# Calculated mean nearest-neighbour distance and bulk modulus for crystals of space group P-4m2 that contain selenium

Listed below are 11 crystals of space group P-4m2 that contain selenium together with their mean nearest-neighbour distance and bulk modulus. The values come from r2SCAN calculations performed in the unnamed code.

| crystal | mean nearest-neighbour distance (Å) | bulk modulus (GPa) |
|---|---|---|
| Hg2TeSe | 2.736 | 45 |
| MgCdSe2 | 2.596 | 50 |
| InAgSe2 | 2.625 | 52 |
| LiGa3As2Se2 | 2.453 | 52 |
| Zn2TeSe | 2.523 | 56 |
| InCuSe2 | 2.473 | 62 |
| Ga3CuAs2Se2 | 2.427 | 71 |
| Zn2SeS | 2.373 | 71 |
| Cd2SeO | 2.383 | 72 |
| Al3CuP2Se2 | 2.384 | 81 |
| Zn2SeO | 2.174 | 96 |

The largest mean nearest-neighbour distance in the table belongs to Hg2TeSe (2.736 Å), and the smallest to Zn2SeO (2.174 Å). A higher bulk modulus usually goes with a smaller mean nearest-neighbour distance in this table. Al3CuP2Se2 and Zn2SeS run counter to this tendency. Al3CuP2Se2 has the higher bulk modulus of the two, 81 GPa against 71 GPa, but a larger mean nearest-neighbour distance, 2.384 Å against 2.373 Å. Whether all of these crystals can actually be made is not shown by such calculations, and some are known only on paper.